Table of surface energy, mean nearest-neighbour distance and band gap for films that contain arsenic

The table lists the surface energy, mean nearest-neighbour distance and band gap of 11 films that contain arsenic, calculated with r2SCAN in the unnamed plane-wave code.

```
crystal	crystal structure	film	surface energy (J/m²)	mean nearest-neighbour distance (Å)	band gap (eV)
Al6As5P(010)	Cm	12.1 Å	0.865	2.407	1.421
RbPb2AsBr2(11-20)	P-6m2	4.3 Å	0.224	2.964	1.591
Al3InBAs5(11-20)	R3m	3.9 Å	0.464	2.294	1.808
GaNiPdAs(010)	Pmn2_1	11.3 Å	1.344	2.400	0.000
FeAsSe(010)	P2_1/c	14.5 Å	1.138	2.304	0.000
Ga2In3As3P2(11-20)	R3m	4.1 Å	0.497	2.424	1.969
PtAs2(10-11)	P-3m1	15.7 Å	0.580	2.478	0.000
CoAs2O6(11-20)	P-31m	7.2 Å	1.364	1.801	1.121
BAs(110)	zinc blende	8.5 Å	1.605	2.033	0.696
ZnInAsTe(11-20)	R3m	8.6 Å	0.446	2.523	1.419
AlInBiAs(11-20)	R3m	20.1 Å	0.496	2.570	0.413
```

- The surface energy ranges from 0.224 J/m² for RbPb2AsBr2(11-20) to 1.605 J/m² for BAs(110).
- The mean nearest-neighbour distance tends to fall as the surface energy rises.
- The tendency does not hold for Al6As5P(010) and Al3InBAs5(11-20). Although Al6As5P(010) has the higher surface energy of the two (0.865 J/m², 0.464 J/m²), its mean nearest-neighbour distance of 2.407 Å is larger than the 2.294 Å of Al3InBAs5(11-20).
- For the 4 crystals that contain indium, the mean surface energy is 0.476 J/m². The remaining crystals give 1.017 J/m².
- With almost equal surface energies, 1.344 J/m² for GaNiPdAs(010) and 1.364 J/m² for CoAs2O6(11-20), the two still differ clearly in mean nearest-neighbour distance (2.400 Å, 1.801 Å).